Computed gap between filled and empty levels, substitution energy and maximum atomic spin moment for point defects in crystals that contain zinc

Below are gap between filled and empty levels, substitution energy and maximum atomic spin moment for 6 point defects in crystals that contain zinc. All numbers come from our own PBE calculations in VASP 6.6.1.

| crystal | crystal structure | defect | gap between filled and empty levels (eV) | substitution energy (eV) | max. spin moment of an atom (μB) |
|---|---|---|---|---|---|
| MgZnSe2 | R3m | Ga-doped, cell of 28 atoms | 0.000 | 1.12 | 0.223 |
| Mg2Zn3O5 | R-3m | Cu-doped, cell of 40 atoms | 0.328 | 1.95 | 0.565 |
| ZnGeO3 | R-3 | Ag-doped, cell of 40 atoms | 0.000 | 3.71 | 0.419 |
| ZnSiN2 | P3m1 | Sb-doped, +1.2% biaxial strain in the (0001) plane, cell of 36 atoms | 0.000 | 3.81 | 0.152 |
| ZnBeO2 | P3m1 | Cu-doped, cell of 36 atoms | 0.165 | 4.36 | 0.550 |
| Mg4Zn3O7 | C2/m | N-doped, cell of 42 atoms | 0.072 | 5.08 | 0.272 |

We see a general tendency for a larger maximum atomic spin moment to go with a larger gap between filled and empty levels. Compare Ag-doped ZnGeO3 with N-doped Mg4Zn3O7: the maximum atomic spin moment of Ag-doped ZnGeO3 is larger (0.419 μB against 0.272 μB), and still its gap between filled and empty levels is smaller, at 0.000 eV against 0.072 eV.

Defect energies refer to neutral defects, with atoms exchanged with the pure elements.